Here we have 13 crystals of four elements. For each one the table gives the mean nearest-neighbour distance and maximum atomic spin moment. These are calculated values, from PBEsol runs in the unnamed code.

| crystal | structure | mean nearest-neighbour distance (Å) | max. spin moment of an atom (μB) |
|---|---|---|---|
| ZnCuGe2O6 | R3 | 1.9041 | 0.632 |
| Ca2TiMn2O8 | C2/m | 1.9480 | 2.344 |
| SrCdRuO4 | I4mm | 2.0506 | 0.087 |
| TiInCo2N | P4/mmm | 2.1170 | 0.930 |
| CeGdCuO4 | Cmcm | 2.1477 | 6.786 |
| VCo2SiGe | Cmcm | 2.3058 | 0.358 |
| AlCoCuRu | P4mm | 2.4754 | 1.063 |
| Ba2CrHgS4 | P4/mmm | 2.5235 | 2.901 |
| MnFe2Ni5Pd4 | Pmm2 | 2.5552 | 3.436 |
| YNb3Mn3Ge6 | P6mm | 2.5600 | 2.024 |
| GaFe2AgTe4 | Fmm2 | 2.5859 | 2.934 |
| MnInNiRh | Pmmm | 2.6548 | 3.751 |
| Gd2GaAu2P | P-6m2 | 2.7018 | 6.973 |

A rough rule holds in this set. A larger maximum atomic spin moment tends to come with a larger mean nearest-neighbour distance. Treat it as a tendency only. Here is a case that breaks the rule. CeGdCuO4 has a maximum atomic spin moment of 6.786 μB, YNb3Mn3Ge6 one of 2.024 μB. So the maximum atomic spin moment is larger for CeGdCuO4. Its mean nearest-neighbour distance is 2.1477 Å, though, and that is smaller than 2.5600 Å for YNb3Mn3Ge6. In this set, Gd2GaAu2P has the largest mean nearest-neighbour distance: 2.7018 Å. ZnCuGe2O6 lies at the other end, with 1.9041 Å.